13 crystals of two elements were calculated with PBEsol+SOC in VASP. The table gives their Fermi velocity, density of states near the Fermi level and mean nearest-neighbour distance.

```
crystal	structure	mean Fermi velocity (×10⁵ m/s)	DOS within 0.2 eV of the Fermi level (states/eV per atom)	mean nearest-neighbour distance (Å)
ZnTe	rock salt	6.18	0.5	2.83
VW	CsCl type	5.79	0.8	2.64
TiH2	fluorite	1.91	0.6	1.89
CuIr	WC type	2.70	1.1	2.63
CuRu	WC type	3.58	1.2	2.60
BeAu	R-3m	8.77	0.3	2.50
PtSb	NiAs type	7.05	0.5	2.75
CdTe	rock salt	5.38	0.5	3.00
TlBi2	P6/mmm	9.30	0.5	3.30
ScRu	CsCl type	5.13	0.9	2.74
BeAu	CsCl type	12.78	0.2	2.53
CdSe	rock salt	3.98	0.3	2.82
LuH2	fluorite	7.13	0.2	2.15
```

The mean nearest-neighbour distance ranges from 1.89 Å for TiH2 to 3.30 Å for TlBi2. In this set, mean nearest-neighbour distance shows no clear dependence on Fermi velocity. A pair close in Fermi velocity is PtSb and LuH2 (7.05 ×10⁵ m/s, 7.13 ×10⁵ m/s). Their mean nearest-neighbour distances are 2.75 Å and 2.15 Å.